Using PBE as implemented in the unnamed code, the lattice parameter a, Poisson's ratio and elastic constant C11 were computed for 16 crystals of space group R-3. The table summarizes these values.

| crystal | a (Å) | Poisson's ratio | C11 (GPa) |
|---|---|---|---|
| KSbO3 | 5.48 | 0.29 | 159 |
| NaSbO3 | 5.39 | 0.29 | 193 |
| La2FeBiO6 | 6.05 | 0.33 | 213 |
| Li2NbBiO6 | 5.27 | 0.24 | 218 |
| Li2NbSbO6 | 5.20 | 0.22 | 263 |
| HfFeO3 | 5.38 | 0.42 | 264 |
| MgSnO3 | 5.33 | 0.28 | 271 |
| Li2NbVO6 | 5.14 | 0.22 | 276 |
| TiMnO3 | 5.16 | 0.33 | 288 |
| Sc3GaO6 | 5.30 | 0.28 | 291 |
| MgCoO3 | 4.94 | 0.29 | 306 |
| MnCoO3 | 4.89 | 0.37 | 307 |
| MgMnO3 | 4.98 | 0.27 | 315 |
| MgGeO3 | 5.01 | 0.26 | 334 |
| Li2TaPO6 | 4.93 | 0.22 | 340 |
| MnNiO3 | 4.91 | 0.28 | 344 |

The lattice parameter a and the elastic constant C11 tend to move in opposite directions: most crystals with a larger lattice parameter a have a lower elastic constant C11. A case that does not fit is that of HfFeO3 and Li2NbBiO6. The lattice parameter a is 5.38 Å for HfFeO3 and 5.27 Å for Li2NbBiO6, and the elastic constant C11 is 264 GPa and 218 GPa, so the crystal with the larger lattice parameter a here has the higher elastic constant C11. MgSnO3 also departs from the tendency. Its lattice parameter a of 5.33 Å is larger than the 5.20 Å of Li2NbSbO6, yet its elastic constant C11, 271 GPa, is higher than that of Li2NbSbO6, which is 263 GPa. In this set, MnNiO3 stands at the top in elastic constant C11, with 344 GPa, and KSbO3 at the bottom, with 159 GPa.